This table reports calculated band gaps for 9 crystals that contain molybdenum. The calculations were made with vdW-DF in SIESTA. The structures used here had previously been relaxed with PBE+D3(BJ). Unlike the other columns, the mean atomic mass was not calculated but derived from the formula of each crystal.

\begin{tabular}{lrrr}
\hline
crystal & structure & band gap (eV) & mean atomic mass (u) \\
\hline
CrMoO6 & Pm & 2.012 & 30 \\
WMoSe2S2 & Pm & 0.837 & 84 \\
WMoSe4 & P-3m1 & 0.815 & 99 \\
W3MoSe4S4 & P3m1 & 0.781 & 91 \\
WMoTeSe3 & P3m1 & 0.632 & 107 \\
WMoTe3Se & P3m1 & 0.621 & 124 \\
NbWMoS6 & P1 & 0.000 & 63 \\
Pt2Mo2TeSe4S3 & P3m1 & 0.000 & 93 \\
ReMo3S8 & P-6m2 & 0.000 & 61 \\
\hline
\end{tabular}

The band gap does not follow the mean atomic mass in any evident way here. The mean band gap is 0.324 eV for the 5 crystals that contain sulfur and 1.020 eV for the others.